Crystals of space group Pm-3m, computed minimum optical phonon frequency and formation energy

Calculations with MACE-MPA-0 in MACE 0.3.16 were carried out for 14 crystals of space group Pm-3m. The table gives the resulting minimum optical phonon frequency and formation energy.

```
crystal,min. optical phonon at Γ (cm⁻¹),formation energy (eV/atom)
CaAl6,-100.6,0.549
LaGa6,-70.7,0.210
ZnFe3N,109.7,-0.146
Zn3PbTe4,-60.1,-0.157
Nb3MoN4,-214.7,-0.712
La3GaN4,-296.2,-0.818
La3InN,43.4,-0.904
TaNb3N4,-186.3,-0.919
Sc4O,157.2,-1.170
Sc3GaN,167.9,-1.185
Li8Se3O,-176.2,-1.303
Ca3PbO,81.7,-1.615
Ba3PbS4,-119.4,-1.684
Sr4SeS3,70.2,-2.123
```

Within this set, the minimum optical phonon frequency shows no evident dependence on the formation energy. La3InN and TaNb3N4 have nearly the same formation energy (-0.904 eV/atom and -0.919 eV/atom) but clearly different values of the minimum optical phonon frequency (43.4 cm⁻¹ and -186.3 cm⁻¹). The formation energy ranges from -2.123 eV/atom for Sr4SeS3 to 0.549 eV/atom for CaAl6.

Negative values in the phonon table denote imaginary frequencies. Their presence indicates that the structure is not stable in this form.